# The distance to the site's neighbours and change in volume per atom of point defects in crystals that contain oxygen

The table summarizes PET-OMat-S results from UPET for the distance to the site's neighbours and change in volume per atom of 10 point defects in crystals that contain oxygen.

| crystal | crystal structure | defect | mean distance to neighbours (Å) | change in volume (%) |
|---|---|---|---|---|
| CdAs2O6 | P-31m | Si-doped, cell of 27 atoms | 1.80 | −1.558 |
| SiO2 | I-42d | 12.5% Fe | 1.82 | 4.548 |
| Zn5CdO6 | P3m1 | Al-doped, cell of 48 atoms | 1.82 | −0.300 |
| ZrHfTi2O8 | Imm2 | Nb-doped, cell of 36 atoms | 2.03 | 1.205 |
| Li2O | R-3m | 12.5% N, +2% biaxial strain in the (111) plane | 2.05 | 1.044 |
| InCoO3 | P6_3/mmc | Mg-doped, cell of 30 atoms | 2.06 | 1.398 |
| V2AlO4 | Imma | Mn-doped, cell of 28 atoms | 2.15 | 0.534 |
| Al2O3 | R-3c | Se-doped, cell of 40 atoms | 2.21 | 2.743 |
| LaYO3 | P-3m1 | Hf-doped, cell of 30 atoms | 2.23 | −3.282 |
| Sc2O3 | P-3m1 | F-doped, cell of 30 atoms | 2.23 | 0.201 |

No obvious connection between the change in volume per atom and the distance to the site's neighbours emerges from these values.